**Comparing defect formation energy and maximum gap near the Fermi level among point defects in crystals that contain tellurium**

The following table gives calculated values for the defect formation energy and maximum gap near the Fermi level of 14 point defects in crystals that contain tellurium. The calculations were carried out in GPAW with PBE.

| crystal | crystal structure | defect | defect formation energy (eV) | max. gap near the Fermi level (eV) |
|---|---|---|---|---|
| Sb2Te2Se | Pm | Se interstitial, cell of 31 atoms | 0.8 | 0.2 |
| Cd4Te2SeS | P3m1 | Cd vacancy (next to 4 Te), cell of 31 atoms | 2.3 | 0.3 |
| RbLiCu2Te2 | P-3m1 | Cu-on-Li antisite, cell of 24 atoms | 1.6 | 0.3 |
| Cd4TeSe3 | P3m1 | Se vacancy (site 1 of 3), cell of 31 atoms | 2.8 | 0.6 |
| LiSbTe2 | R-3m | Sb-on-Te antisite, −1% biaxial strain in the (0001) plane, cell of 28 atoms | 0.9 | 0.7 |
| Zn2Cd2Te3Se | Pmm2 | Zn vacancy, cell of 31 atoms | 2.5 | 0.8 |
| Sb4Te3S3 | – | S-on-Te antisite (site 1 of 3), sheet, cell of 20 atoms | -0.4 | 0.9 |
| Cd2TeSe | P-4m2 | Te vacancy, cell of 31 atoms | 2.3 | 0.9 |
| Zn3Be2Te3Se2 | R3m | Te-on-Se antisite (next to 4 Be), cell of 30 atoms | 0.4 | 0.9 |
| ZnTe | zinc blende | O interstitial, cell of 33 atoms | -0.3 | 1.1 |
| MgZn3Te4 | P-43m | Mg vacancy, cell of 31 atoms | 3.1 | 1.2 |
| Mg4TeSeS2 | P3m1 | Te-on-Se antisite, cell of 32 atoms | 1.0 | 1.4 |
| Ga2TeS2 | I4_1md | S vacancy, cell of 29 atoms | 2.1 | 1.4 |
| Zn2BeTeS2 | Imm2 | Te-on-S antisite (next to 4 Zn), cell of 30 atoms | 1.0 | 1.5 |

Of the crystals in the table, the Te-on-S antisite in Zn2BeTeS2 has the largest maximum gap near the Fermi level, 1.5 eV, and the Se interstitial in Sb2Te2Se has the smallest, 0.2 eV. For the crystals listed, maximum gap near the Fermi level and defect formation energy appear to be unrelated. Each defect is neutral, and its energy is taken relative to the pure elements, with which atoms are exchanged.